# Calculated Fermi velocity, density of states near the Fermi level and lattice parameter c for crystals of space group R-3m that contain oxygen

The Fermi velocity, density of states near the Fermi level and lattice parameter c shown here were calculated for 20 crystals of space group R-3m that contain oxygen with VASP 6.6.1 at the PBE level.

| crystal | mean Fermi velocity (×10⁵ m/s) | DOS within 0.2 eV of the Fermi level (states/eV per atom) | c (Å) |
|---|---|---|---|
| EuAgO2 | 0.87 | 1.014 | 18.54 |
| CoPtO2 | 5.37 | 0.205 | 17.93 |
| LiEuO2 | 0.83 | 0.999 | 17.43 |
| PrCuO2 | 0.57 | 1.168 | 17.13 |
| EuCuO2 | 0.98 | 1.084 | 17.11 |
| Co2SO | 1.00 | 1.832 | 17.05 |
| BaPtO2 | 1.22 | 1.923 | 16.77 |
| In2CO | 4.83 | 0.200 | 16.53 |
| Zr2CO | 6.38 | 0.300 | 16.34 |
| Hf2BO | 6.55 | 0.304 | 16.23 |
| Nb2BO | 7.04 | 0.294 | 16.20 |
| Cu2SO | 4.72 | 0.533 | 16.18 |
| Nb2CO | 7.06 | 0.299 | 15.83 |
| Ti2CO | 4.42 | 0.441 | 15.20 |
| MgFeO2 | 1.93 | 0.448 | 15.14 |
| MgCoO2 | 1.17 | 0.695 | 14.86 |
| Nb2NO | 5.02 | 0.513 | 14.82 |
| MgCuO2 | 1.32 | 0.794 | 14.62 |
| LiMnO2 | 1.43 | 0.708 | 14.55 |
| LiNiO2 | 1.60 | 0.603 | 14.20 |

The highest Fermi velocity belongs to Nb2CO with 7.06 ×10⁵ m/s, the lowest Fermi velocity to PrCuO2 with 0.57 ×10⁵ m/s. For most crystals, the higher the density of states near the Fermi level, the lower the Fermi velocity. The trend does not always hold. BaPtO2 has a higher density of states near the Fermi level than LiEuO2 (1.923 states/eV per atom against 0.999 states/eV per atom), yet its Fermi velocity is higher: 1.22 ×10⁵ m/s compared with 0.83 ×10⁵ m/s. Crystals that contain niobium, 3 in number, average 6.37 ×10⁵ m/s in Fermi velocity, compared with 2.66 ×10⁵ m/s for the rest.